Densities of states near the Fermi level of crystals of two elements

For 10 crystals of two elements, the densities of states near the Fermi level were calculated at the LDA level using Elk 10.4.9. The results are collected in the following table. Structural relaxation was carried out separately, with r2SCAN, prior to these calculations. Note on the columns: the mean atomic mass is obtained from the formula, not from the calculations.

| crystal | structure | mean atomic mass (u) | DOS within 0.2 eV of the Fermi level (states/eV per atom) |
|---|---|---|---|
| NbGe2 | P6_222 | 79 | 0.4 |
| ScH2 | fluorite | 16 | 0.2 |
| InIr3 | Cu3Au type | 173 | 1.1 |
| TiAg | P4/nmm | 78 | 0.5 |
| TaSi2 | P6_422 | 79 | 0.4 |
| WN | WC type | 99 | 0.5 |
| MoSi2 | I4/mmm | 51 | 0.1 |
| TaRu | Cmmm | 141 | 0.9 |
| WMo3 | Immm | 118 | 0.6 |
| NiMo | Pmma | 77 | 0.9 |

A higher mean atomic mass mostly goes with a higher density of states near the Fermi level in this table. The trend does not hold for every pair. WN has the higher mean atomic mass (99 u against 77 u), yet its density of states near the Fermi level is lower than that of NiMo (0.5 states/eV per atom against 0.9 states/eV per atom).